For this exercise, 10 point defects in crystals that contain oxygen were calculated with rSCAN in VASP, and the table gives their gap between filled and empty levels and maximum atomic spin moment. The atomic positions and cell shapes come from an earlier relaxation with PBEsol.

```
crystal     crystal structure                                                               defect  gap between filled and empty levels (eV)  max. spin moment of an atom (μB)
TaNbO5                 Pmc2_1                                            N-doped, cell of 28 atoms                                     1.346                             0.538
Ge3SnO8                  Immm                           Ge vacancy (site 2 of 2), cell of 35 atoms                                     0.000                             0.515
Cr2O3                    R-3c                                    Cr interstitial, cell of 41 atoms                                     0.260                             2.739
Ba3TiFe2O9              P-3m1                                           Zn-doped, cell of 30 atoms                                     0.000                             2.432
Mg2ZnO3                 P-3m1                                           Au-doped, cell of 24 atoms                                     0.649                             0.519
Mg2TiGeO6                  R3                                           Au-doped, cell of 40 atoms                                     0.906                             0.524
Ba2TiSnO6                Amm2                                         Ba vacancy, cell of 29 atoms                                     0.000                             0.160
GaInO3                    R32                                                              16.7% N                                     0.840                             0.554
TiO2                     Pbcn                                         Ti vacancy, cell of 23 atoms                                     0.000                             0.662
GeO2                 P4_2/mnm  Ge vacancy, −2% biaxial strain in the (001) plane, cell of 23 atoms                                     0.000                             0.575
```

The gap between filled and empty levels does not follow the maximum atomic spin moment in any clear way for these crystals. The maximum atomic spin moment is 0.515 μB for the Ge vacancy in Ge3SnO8 and 0.519 μB for Au-doped Mg2ZnO3, nearly the same. The gap between filled and empty levels, however, is 0.000 eV for the first and 0.649 eV for the second.